## Crystals of space group Pmc2_1: maximum atomic spin moment, volume per atom and formation energy

We run VASP with PBE+U on 11 crystals of space group Pmc2_1 and report their calculated maximum atomic spin moment, volume per atom and formation energy in the table.

| crystal | max. spin moment of an atom (μB) | volume per atom (Å³) | formation energy (eV/atom) |
|---|---|---|---|
| FeNi3Si2O8 | 3.8 | 10.7 | -2.18 |
| LiZrNiO4 | 1.3 | 10.8 | -2.42 |
| NaFeSnO4 | 4.3 | 11.7 | -1.95 |
| MnAgSnO4 | 3.9 | 13.2 | -1.61 |
| KNb2CoO7 | 3.0 | 13.6 | -2.46 |
| RbTa2CrO7 | 3.0 | 14.1 | -2.86 |
| V2Cd3O8 | 0.0 | 14.8 | -1.95 |
| RbVF5 | 1.0 | 17.1 | -3.17 |
| CsMnF5 | 3.0 | 18.4 | -2.79 |
| Gd2Cd11Au | 7.0 | 23.4 | -0.15 |
| Eu2Y4FeCu | 6.8 | 28.9 | 0.06 |

A higher formation energy tends to go with a larger maximum atomic spin moment in this set. One exception involves V2Cd3O8 and RbTa2CrO7. The formation energy of V2Cd3O8 is higher (-1.95 eV/atom against -2.86 eV/atom), but its maximum atomic spin moment is smaller (0.0 μB against 3.0 μB). At 0.06 eV/atom, the formation energy of Eu2Y4FeCu exceeds that of every other crystal here, and at -3.17 eV/atom, the formation energy of RbVF5 falls below all the rest.